**Calculated values of mean nearest-neighbour distance, density and formation energy across crystals that contain barium**

For 11 crystals that contain barium, the mean nearest-neighbour distance, density and formation energy were calculated with HSE06 using the unnamed code, and the results are collected in the table below. The mean atomic mass is derived from the formula alone and is included for reference.

```
crystal,structure,mean nearest-neighbour distance (Å),density (g/cm³),formation energy (eV/atom),mean atomic mass (u)
Ba2LaRuO6,R-3,2.152,6.533,-2.465,61.1
BaTiS3,cubic perovskite,2.597,4.232,-1.797,56.3
BaPb5,P6/mmm,3.346,9.773,-0.283,195.6
BaTiO3,P4mm,2.069,6.003,-3.235,46.6
Ba3TiTa2O9,P-3m1,2.181,8.021,-3.060,64.4
BaGe5,P6/mmm,2.796,6.104,-0.118,83.4
Ba2TiRuO6,P4/mmm,2.144,6.842,-2.531,52.0
Ba3Ti2TaO9,P-3m1,2.161,7.099,-3.165,55.5
BaAu5,P6/mmm,2.908,13.230,-0.296,187.0
BaTiS3,P4mm,2.520,4.173,-1.805,56.3
Ba2ScRuO6,Fm-3m,2.149,6.431,-2.582,51.7
```

- The mean nearest-neighbour distance and the mean atomic mass broadly move together: crystals with a larger mean nearest-neighbour distance mostly show a higher mean atomic mass.
- The tendency does not hold for BaTiS3 (cubic perovskite) and Ba3TiTa2O9. The mean nearest-neighbour distance is 2.597 Å for BaTiS3 (cubic perovskite) and 2.181 Å for Ba3TiTa2O9, while the mean atomic mass is 56.3 u and 64.4 u respectively, so the mean atomic mass of BaTiS3 (cubic perovskite) is lower.
- BaPb5 tops the table for mean nearest-neighbour distance with 3.346 Å, while BaTiO3 comes last with 2.069 Å.